Elastic constant C12, maximum zone-centre phonon frequency without LO shift and minimum optical phonon frequency of crystals of three elements

All of the numbers in the following table come from calculations with PET-OMat-S, run in UPET 0.3.1. They give the elastic constant C12, maximum zone-centre phonon frequency without LO shift and minimum optical phonon frequency of 15 crystals of three elements.

| crystal | structure | C12 (GPa) | max. phonon at Γ, no LO shift (cm⁻¹) | min. optical phonon at Γ (cm⁻¹) |
|---|---|---|---|---|
| NiCuSn3 | P3m1 | 58.6 | 172.93 | 57.10 |
| MnAlGa2 | Heusler | 78.3 | 180.31 | -38.28 |
| BaHfAs2 | R-3m | 33.0 | 189.99 | 77.23 |
| GeSn2S3 | P-3m1 | 28.9 | 225.81 | -89.31 |
| CoNi2Ru | F-43m | 208.0 | 237.73 | 172.09 |
| Mg2HgTe3 | P3m1 | 27.2 | 258.31 | 23.62 |
| TiCuRu2 | P4/mmm | 104.8 | 264.69 | 78.48 |
| Cr3Fe3Sn2 | P-6m2 | 94.5 | 267.43 | 88.93 |
| VCr5Co4 | P4/mmm | 118.6 | 294.65 | 81.39 |
| ZnCuS2 | P3m1 | 62.1 | 307.80 | 66.74 |
| AlGa2Sb3 | I-4m2 | 16.9 | 320.92 | 56.99 |
| ScNbFe4 | P-6m2 | 67.7 | 334.01 | 92.35 |
| SrGeP2 | P3m1 | 28.8 | 398.83 | 28.58 |
| Zr2Hf2N3 | R3m | 117.9 | 531.32 | 64.99 |
| ScGa2N3 | P3m1 | 92.4 | 662.93 | 103.31 |

If we sort the table by minimum optical phonon frequency, CoNi2Ru comes out on top with 172.09 cm⁻¹, and GeSn2S3 sits at the bottom with -89.31 cm⁻¹. The elastic constant C12 and the minimum optical phonon frequency generally go up together here: where the elastic constant C12 is higher, the minimum optical phonon frequency is usually higher too. An exception can be found in Zr2Hf2N3 and ScNbFe4. With 117.9 GPa, Zr2Hf2N3 has a higher elastic constant C12 than ScNbFe4 with 67.7 GPa, yet its minimum optical phonon frequency (64.99 cm⁻¹) is lower than the minimum optical phonon frequency of ScNbFe4 (92.35 cm⁻¹). GeSn2S3 and SrGeP2 are close in elastic constant C12, at 28.9 GPa and 28.8 GPa, but they differ clearly in minimum optical phonon frequency, which is -89.31 cm⁻¹ for GeSn2S3 and 28.58 cm⁻¹ for SrGeP2.

Before moving on, check the sign of every phonon frequency in the table. A negative entry is the usual way of writing an imaginary frequency, and such a frequency means the structure is not stable in this form.